# Calculated minimum direct gap, formation energy and mean nearest-neighbour distance for a set of crystals that contain lead

I calculated the minimum direct gap, formation energy and mean nearest-neighbour distance of 10 crystals that contain lead with PBEsol in GPAW. The results are in the table. Unlike the other columns, the mean atomic mass follows directly from the formula.

```json
[
  {"crystal": "Si3PbO8", "structure": "Immm", "minimum direct gap (eV)": 2.05, "mean atomic mass (u)": 34.95, "formation energy (eV/atom)": -2.083, "mean nearest-neighbour distance (Å)": 1.82},
  {"crystal": "BaTi2PbO6", "structure": "P4mm", "minimum direct gap (eV)": 2.06, "mean atomic mass (u)": 53.63, "formation energy (eV/atom)": -2.771, "mean nearest-neighbour distance (Å)": 2.04},
  {"crystal": "SnPbO3", "structure": "R3c", "minimum direct gap (eV)": 2.29, "mean atomic mass (u)": 74.78, "formation energy (eV/atom)": -1.473, "mean nearest-neighbour distance (Å)": 2.15},
  {"crystal": "SnPbO3", "structure": "cubic perovskite", "minimum direct gap (eV)": 2.59, "mean atomic mass (u)": 74.78, "formation energy (eV/atom)": -1.431, "mean nearest-neighbour distance (Å)": 2.20},
  {"crystal": "SrPbF4", "structure": "P4/mmm", "minimum direct gap (eV)": 4.79, "mean atomic mass (u)": 61.80, "formation energy (eV/atom)": -3.133, "mean nearest-neighbour distance (Å)": 2.51},
  {"crystal": "Cd3PbS4", "structure": "Amm2", "minimum direct gap (eV)": 1.53, "mean atomic mass (u)": 84.08, "formation energy (eV/atom)": -0.514, "mean nearest-neighbour distance (Å)": 2.55},
  {"crystal": "HgPb2S3", "structure": "P3m1", "minimum direct gap (eV)": 0.47, "mean atomic mass (u)": 118.53, "formation energy (eV/atom)": -0.279, "mean nearest-neighbour distance (Å)": 2.67},
  {"crystal": "CsPbBr3", "structure": "Pnma", "minimum direct gap (eV)": 2.83, "mean atomic mass (u)": 115.96, "formation energy (eV/atom)": -1.436, "mean nearest-neighbour distance (Å)": 3.09},
  {"crystal": "CsNaPb2Br6", "structure": "P4/mmm", "minimum direct gap (eV)": 1.41, "mean atomic mass (u)": 104.97, "formation energy (eV/atom)": -1.246, "mean nearest-neighbour distance (Å)": 3.16},
  {"crystal": "CsPbI2Br", "structure": "P4/mmm", "minimum direct gap (eV)": 1.14, "mean atomic mass (u)": 134.76, "formation energy (eV/atom)": -1.250, "mean nearest-neighbour distance (Å)": 3.28}
]
```

There is a tendency for the mean atomic mass to be higher in crystals whose mean nearest-neighbour distance is larger. An exception is CsNaPb2Br6: its mean nearest-neighbour distance is larger than that of HgPb2S3 (3.16 Å against 2.67 Å), yet its mean atomic mass is lower (104.97 u against 118.53 u). Of the crystals in the table, CsPbI2Br has the largest mean nearest-neighbour distance, 3.28 Å, and Si3PbO8 the smallest mean nearest-neighbour distance, 1.82 Å.